**Computed net spin moment per atom and volume per atom of crystals that contain strontium**

For 10 crystals that contain strontium, the net spin moment per atom and volume per atom were obtained from revPBE calculations carried out in SIESTA, and the results are compiled below. The mean atomic mass column is determined by the formula of each crystal, not by the calculations.

| crystal | net moment per atom (μB) | mean atomic mass (u) | volume per atom (Å³) |
|---|---|---|---|
| BaSrVSbO6 (Pm) | 0.07 | 49 | 18.007 |
| Sr2VSbO6 (Pm) | 0.07 | 44 | 16.868 |
| BaSrZrRuO6 (F-43m) | 0.20 | 51 | 14.016 |
| Sr2VO4 (I4/mmm) | 0.13 | 41 | 13.713 |
| Sr2ZrRuO6 (I4/m) | 0.20 | 46 | 13.582 |
| BaSrRu2O6 (Imm2) | 0.37 | 52 | 13.158 |
| Sr2NbRuO6 (I4/m) | 0.10 | 47 | 13.041 |
| Sr2MnCoO5 (P4/mmm) | 0.67 | 41 | 12.992 |
| SrRu2PbO6 (Imm2) | 0.35 | 59 | 12.859 |
| SrCaRu2O6 (Imm2) | 0.37 | 43 | 12.367 |

BaSrRu2O6 and Sr2NbRuO6 have nearly the same volume per atom (13.158 Å³ and 13.041 Å³) but clearly different net spin moments per atom (0.37 μB and 0.10 μB). A larger volume per atom is generally accompanied by a smaller net spin moment per atom, although the trend is not strict. This tendency is not followed by BaSrZrRuO6 and Sr2NbRuO6. Although the volume per atom of BaSrZrRuO6 is larger (14.016 Å³ against 13.041 Å³), its net spin moment per atom of 0.20 μB is larger than the 0.10 μB of Sr2NbRuO6.